SevenNet-0 calculations in SevenNet supplied the Young's modulus and mean nearest-neighbour distance of the 11 crystals of space group Cm that contain oxygen in the following table.

| crystal | Young's modulus (GPa) | mean nearest-neighbour distance (Å) |
|---|---|---|
| Sc2In4O9 | 113.9 | 2.148 |
| YSc3ZrHfO10 | 146.9 | 2.080 |
| La2TaSbO8 | 155.0 | 2.049 |
| Zn3CdO4 | 88.1 | 2.027 |
| Zn4CdO5 | 90.0 | 2.023 |
| MgZn6O7 | 103.5 | 2.000 |
| Hf2TiVO8 | 129.6 | 1.915 |
| V3MoO8 | 86.2 | 1.889 |
| Al2GaInSiO8 | 181.1 | 1.852 |
| Al2Ga2SiO8 | 216.7 | 1.810 |
| NaMn2HO5 | 48.4 | 1.759 |

As far as this table goes, the mean nearest-neighbour distance does not follow the Young's modulus in any clear way. The mean nearest-neighbour distance ranges from 1.759 Å for NaMn2HO5 to 2.148 Å for Sc2In4O9.